## Table: outward shift of the neighbours and defect formation energy for point defects in crystals that contain gallium

Below are 11 point defects in crystals that contain gallium with their outward shift of the neighbours and defect formation energy, as calculated in UPET with PET-OMAD-S.

| crystal | crystal structure | defect | mean outward shift of neighbours (Å) | defect formation energy (eV) |
|---|---|---|---|---|
| GaInSb2 | P-4m2 | Ga-on-In antisite, cell of 32 atoms | -0.1 | -0.10 |
| AlGaInSb3 | Cm | Ga vacancy, cell of 35 atoms | -0.4 | 2.10 |
| CaGaGe | P6_3/mmc | Ge-on-Ga antisite, cell of 36 atoms | 0.1 | 0.39 |
| AlGaInP3 | P3m1 | Ga-on-P antisite (next to 1 Al and 3 Ga), cell of 24 atoms | 0.1 | 2.49 |
| AlGaRu2 | P4/mmm | Ru-on-Al antisite, cell of 32 atoms | 0.0 | 1.77 |
| ZrZn2Ga | P4/mmm | Ga vacancy, cell of 31 atoms | 0.0 | 2.38 |
| AlGa2As3 | Imm2 | As-on-Ga antisite, cell of 30 atoms | 0.1 | 1.88 |
| GaInAs2 | R3m | As vacancy (next to 1 Ga and 3 In), cell of 27 atoms | -0.3 | 1.68 |
| AlGa5Sb6 | C222 | Ga vacancy (site 2 of 3), cell of 23 atoms | -0.3 | 2.13 |
| Li2GaRh | F-43m | Rh-on-Ga antisite, cell of 32 atoms | 0.0 | 1.71 |
| Al2Ga | C2/m | Ga vacancy, cell of 35 atoms | -0.1 | 0.44 |

The defect formation energy and the outward shift of the neighbours show no obvious trend against each other in this set. Of all crystals in the table, the Ga-on-P antisite in AlGaInP3 has the highest defect formation energy (2.49 eV) and the Ga-on-In antisite in GaInSb2 the lowest defect formation energy (-0.10 eV).

For the defect energies, atoms are exchanged with the pure elements, and the defects carry no charge.